This table brings together 11 crystals of three elements and their minimum direct gaps. The numbers come from LDA calculations run in Quantum ESPRESSO. The structures used here come from an earlier relaxation with PBE+D3(BJ). The mean atomic mass is not a result of the calculations. It follows directly from the formula.

| crystal | structure | minimum direct gap (eV) | mean atomic mass (u) |
|---|---|---|---|
| Mo2TeSe3 | P3m1 | 1.108 | 92.74 |
| RbHO | P2_1/m | 3.010 | 34.16 |
| HfTiBr8 | P2 | 1.740 | 86.56 |
| Sb2Te2Se | R3m | 0.199 | 115.54 |
| GaInS2 | P3m1 | 0.713 | 62.17 |
| Sn3Se4S2 | C2/m | 0.820 | 81.79 |
| W4TeSe7 | P3m1 | 1.165 | 117.98 |
| ZnHgI4 | P-4m2 | 1.302 | 128.93 |
| ScNbCl8 | P2 | 1.569 | 42.15 |
| NbI2O | C2 | 0.649 | 90.68 |
| TiSnS4 | P3m1 | 0.490 | 49.14 |

Of all the crystals in the table, RbHO has the largest minimum direct gap at 3.010 eV, while Sb2Te2Se has the smallest minimum direct gap at 0.199 eV. In this table, the mean atomic mass and the minimum direct gap show no clear relation to each other.